Calculated density, band gap and mean nearest-neighbour distance of crystals that contain potassium

The density, band gap and mean nearest-neighbour distance shown here for 10 crystals that contain potassium are calculated values. VASP 6.6.1 was used, with PBE+D3(BJ) as the method. The mean atomic mass column is obtained from the formula alone, not from the calculations.

| crystal | density (g/cm³) | band gap (eV) | mean atomic mass (u) | mean nearest-neighbour distance (Å) |
|---|---|---|---|---|
| KBi2 (cubic Laves) | 7.2 | 0.0 | 152.4 | 3.5389 |
| KP2HO6 (R32) | 4.1 | 0.2 | 19.8 | 1.7987 |
| K2Ga2SeS3 (P3m1) | 3.2 | 0.0 | 49.1 | 2.4488 |
| KGaSeS (P3m1) | 3.2 | 0.0 | 55.0 | 2.7178 |
| K2Al2Se3S (P3m1) | 3.1 | 0.0 | 50.1 | 2.4571 |
| KNaF2 (R-3m) | 2.7 | 6.1 | 25.0 | 2.4464 |
| K2Na2Br2O (I4/mmm) | 2.6 | 1.2 | 42.9 | 2.4842 |
| K2SrH2Br2 (P4/mmm) | 2.5 | 2.9 | 46.8 | 2.8219 |
| K3HI2 (P4/mmm) | 2.5 | 3.5 | 62.0 | 3.0888 |
| KMgH3 (cubic perovskite) | 1.8 | 2.6 | 13.3 | 2.1402 |

For KBi2, a density of 7.2 g/cm³ is calculated, which is the highest in the table. The lowest density is that of KMgH3, 1.8 g/cm³. A tendency can be seen for the band gap to be smaller in crystals whose density is higher. This does not hold for every pair. KNaF2 has a higher density than KMgH3 (2.7 g/cm³ against 1.8 g/cm³), but a larger band gap (6.1 eV against 2.6 eV).